Below are longitudinal speed of sound and lattice parameter c of 6 crystals of space group C2/m. All values were calculated with LDA using GPAW.

| crystal | longitudinal speed of sound (km/s) | c (Å) |
|---|---|---|
| Li6H5F | 9.64 | 4.8436 |
| Li2HF | 8.39 | 4.8467 |
| AlInCu2O4 | 6.39 | 5.3628 |
| Na2LiY3S6 | 5.40 | 6.6917 |
| BaSr3Li4P4 | 5.38 | 7.5232 |
| Ba3SrLi4P4 | 4.91 | 7.6439 |

Longitudinal speed of sound and lattice parameter c order the table in exactly opposite ways, with no exceptions. Li6H5F has the highest longitudinal speed of sound in the table, 9.64 km/s, and Ba3SrLi4P4 the lowest, 4.91 km/s.